Crystals of space group Pmm2 that contain tin: Fermi velocity and density

The table below contains 6 crystals of space group Pmm2 that contain tin. For each of them it gives the Fermi velocity and density, which were calculated with PBE using VASP 6.6.1.

```
crystal	mean Fermi velocity (×10⁵ m/s)	density (g/cm³)
Si2SnC	8.298	4.382
CoNiSn2	2.983	8.791
ZrGeSnC	4.277	5.675
VSnPbC	2.909	7.056
HfSiSnC	3.201	7.563
Ge2SnPb	5.366	6.139
```

The highest density in the table belongs to CoNiSn2, at 8.791 g/cm³. The lowest belongs to Si2SnC, at 4.382 g/cm³. In most cases, a crystal whose density is higher has a Fermi velocity that is lower, although there are exceptions. Compare CoNiSn2 with VSnPbC. Although CoNiSn2 has the higher density (8.791 g/cm³, against 7.056 g/cm³ for VSnPbC), its Fermi velocity of 2.983 ×10⁵ m/s is higher than the 2.909 ×10⁵ m/s of VSnPbC.

Because PBE usually overestimates volumes slightly, the densities it gives are slightly lower than measured.